Calculations with PBEsol in the unnamed plane-wave code gave the Young's modulus and bulk modulus of 8 crystals that contain silicon, which are collected in the table below.

```
crystal    structure  Young's modulus (GPa)  bulk modulus (GPa)
YAlSi2O7          C2                    189                 158
CoWMo2Si8       Immm                    347                 212
SiGe6Sn5        P31m                     84                  56
ZrTiWSi6          P2                    319                 172
Si2GeN4           Pm                    267                 221
LuYSi2O7          C2                    164                 148
Si7Sn             Pm                    125                  83
Si5GeSnC5         Pm                    259                 161
```

The Young's modulus ranged from 84 GPa for SiGe6Sn5 to 347 GPa for CoWMo2Si8. Crystals with a higher Young's modulus tended to have a higher bulk modulus as well.

This tendency did not hold for CoWMo2Si8 and Si2GeN4. Although CoWMo2Si8 had the higher Young's modulus (347 GPa against 267 GPa), its bulk modulus of 212 GPa was lower than the 221 GPa of Si2GeN4. Splitting the table gave a mean Young's modulus of 156 GPa for the 3 crystals that contain tin and of 257 GPa for the others.